## Computed values for silicon vacancies: outward shift of the neighbours, maximum shift of a host atom and maximum gap near the Fermi level

The outward shift of the neighbours, maximum shift of a host atom and maximum gap near the Fermi level of 7 silicon vacancies are shown below. They were computed with VASP 6.6.1 at the PBE level.

```
crystal    crystal structure                                                                                 defect  mean outward shift of neighbours (Å)  max. shift of a host atom (Å)  max. gap near the Fermi level (eV)
Si3Ge                    R3m  Si vacancy (next to 4 Si), +1.5% biaxial strain in the (0001) plane, cell of 27 atoms                                 -0.59                           2.24                                0.45
SnSiO4                  P2_1                                                           Si vacancy, cell of 23 atoms                                 -0.23                           0.77                                0.91
SiO2                    Ima2                                                           Si vacancy, cell of 35 atoms                                 -0.10                           0.56                                3.82
Si                     I-43m                                             Si vacancy (site 3 of 4), cell of 45 atoms                                 -0.07                           0.20                                0.25
ZrHfSi2O8              I-4m2                                             Si vacancy (site 1 of 2), cell of 35 atoms                                  0.07                           0.11                                3.71
Si3Ge3N8                  Pm                                             Si vacancy (site 3 of 3), cell of 27 atoms                                  0.14                           0.27                                2.19
SiC                   P6_3mc   Si vacancy (site 2 of 2), −1.5% biaxial strain in the (0001) plane, cell of 31 atoms                                  0.25                           0.30                                0.73
```

The table shows a tendency. The larger the maximum shift of a host atom, the smaller the outward shift of the neighbours, in most cases. The Si vacancy in SiC and the Si vacancy in Si are an exception. The Si vacancy in SiC has the larger maximum shift of a host atom (0.30 Å against 0.20 Å). Yet its outward shift of the neighbours is larger, at 0.25 Å against -0.07 Å. The outward shift of the neighbours of the Si vacancy in SiC is 0.25 Å. This is the largest value in the table. The outward shift of the neighbours of the Si vacancy in Si3Ge is the smallest, at -0.59 Å.